# Computed values for crystals of two elements: density and volume per atom

I calculated the density and volume per atom of 15 crystals of two elements with LAK, using VASP, and put the results in the table below. The mean atomic mass column comes straight from the chemical formula, not from the calculations.

```
crystal           density (g/cm³)  volume per atom (Å³)  mean atomic mass (u)
Nb2O5 (C2/c)                  5.0                 12.61                 37.97
TiAl (P4/mmm)                 3.8                 16.45                 37.42
LaBi (rock salt)              7.4                 38.92                173.94
Hg2S (Pn-3m)                  6.1                 39.37                144.41
MgTe (rock salt)              4.7                 27.09                 75.95
Re3W (P4/mmm)                20.1                 15.35                185.62
MgH2 (rutile)                 1.4                 10.05                  8.77
ZrS (rock salt)               5.6                 18.44                 61.64
NiCu2 (fluorite)              7.3                 14.15                 61.93
W6C5 (C2/m)                  15.9                 11.05                105.74
V3Si (Pm-3n)                  5.7                 13.27                 45.23
AlNi3 (Fm-3m)                 7.4                 11.46                 50.77
ScB12 (Fm-3m)                 2.8                  7.85                 13.44
IrSi (P2_13)                 13.6                 13.45                110.15
CoB (NiAs type)               7.0                  8.21                 34.87
```

As a rough trend, the entries with a higher mean atomic mass also have a larger volume per atom. It doesn't hold for every pair. For W6C5 I get a mean atomic mass of 105.74 u and a volume per atom of 11.05 Å³, for TiAl a mean atomic mass of 37.42 u and a volume per atom of 16.45 Å³, so W6C5 has the higher mean atomic mass but its volume per atom is smaller. Hg2S has the largest volume per atom in the table at 39.37 Å³, and ScB12 has the smallest volume per atom at 7.85 Å³.